Each row is one of 10 hydrogen-doped crystals, with its calculated change in volume per atom, substitution energy and maximum gap near the Fermi level. The method was PBEsol, and the program was the unnamed code.

```
crystal,crystal structure,defect,change in volume (%),substitution energy (eV),max. gap near the Fermi level (eV)
BeO,wurtzite,"H-doped, cell of 72 atoms",0.40,8.980,5.47
La2O3,P-3m1,"H-doped, cell of 45 atoms",-0.06,5.513,3.68
LaAlO3,R-3c,"H-doped, cell of 40 atoms",-0.34,6.152,3.65
CaO,rock salt,"H-doped, cell of 54 atoms",0.20,6.031,3.60
HfO2,Pca2_1,"H-doped, cell of 24 atoms",-0.36,5.965,3.37
Si2N2O,Cmc2_1,"H-doped, cell of 60 atoms",0.79,6.621,2.93
In2Si2O7,Fd-3m,"H-doped, cell of 44 atoms",0.02,5.175,2.31
VTlO3,Pbcm,"H-doped, cell of 40 atoms",-0.38,3.861,2.21
SrTiO3,I4/mcm,"H-doped, cell of 40 atoms",0.26,3.997,2.11
TaNbO5,Pm,"H-doped, cell of 28 atoms",-0.55,3.839,1.99
```

The change in volume per atom of H-doped Si2N2O is the largest here, at 0.79 %. That of H-doped TaNbO5 is the smallest, at -0.55 %. Substitution energy and change in volume per atom go together, as a rule. A higher substitution energy mostly comes with a larger change in volume per atom. H-doped LaAlO3 and H-doped SrTiO3 go against this. H-doped LaAlO3 has the higher substitution energy (6.152 eV against 3.997 eV) but the smaller change in volume per atom (-0.34 % against 0.26 %). H-doped CaO and H-doped HfO2 match in substitution energy (6.031 eV, 5.965 eV) but not in change in volume per atom (0.20 %, -0.36 %).

These defect energies assume no charge and exchange of atoms with the pure elements.